The following table contains the distance to the site's neighbours, change in volume per atom and density of states near the Fermi level of 13 point defects in crystals that contain vanadium. All values are calculated, using PBEsol in VASP.

```
crystal,crystal structure,defect,mean distance to neighbours (Å),change in volume (%),DOS within 0.4 eV of the Fermi level (states/eV per atom)
TiVCN,R3m,25% Sn,2.1709,4.4,0.480
Hf3VN4,R-3m,16.7% Zr,2.2503,0.5,0.454
Ta2VWP4,P3m1,6.25% Se,2.5469,0.8,0.348
VFeRu2,Heusler,12.5% Ta,2.6151,1.4,0.940
VIr,P4/mmm,"Pt-doped, cell of 32 atoms",2.6926,0.1,1.038
VN,NiAs type,5.56% S,2.2046,2.9,0.471
VSi5C6,P-4m2,20% Sb,2.1216,8.1,0.326
V2N,P-31m,"C-doped, cell of 27 atoms",1.9884,0.4,0.568
VPtSi,half-Heusler,25% Al,2.5344,0.7,0.743
Nb2VN3,P-6m2,25% Ta,2.1956,0.1,0.193
VO2,P4_2/mnm,"W-doped, +1.6% biaxial strain in the (001) plane, cell of 24 atoms",1.9335,1.9,0.498
V2O3,R-3c,12.5% Hf,2.0766,5.1,0.608
VSiC2,P3m1,12.5% Bi,2.3302,3.8,0.402
```

The density of states near the Fermi level ranges from 0.193 states/eV per atom for Nb2VN3 with 25% Ta to 1.038 states/eV per atom for Pt-doped VIr. The table does not suggest any clear connection between the distance to the site's neighbours and the density of states near the Fermi level. For Ta2VWP4 with 6.25% Se and VPtSi with 25% Al the distance to the site's neighbours is 2.5469 Å and 2.5344 Å, nearly equal, whereas the density of states near the Fermi level is clearly different, 0.348 states/eV per atom and 0.743 states/eV per atom.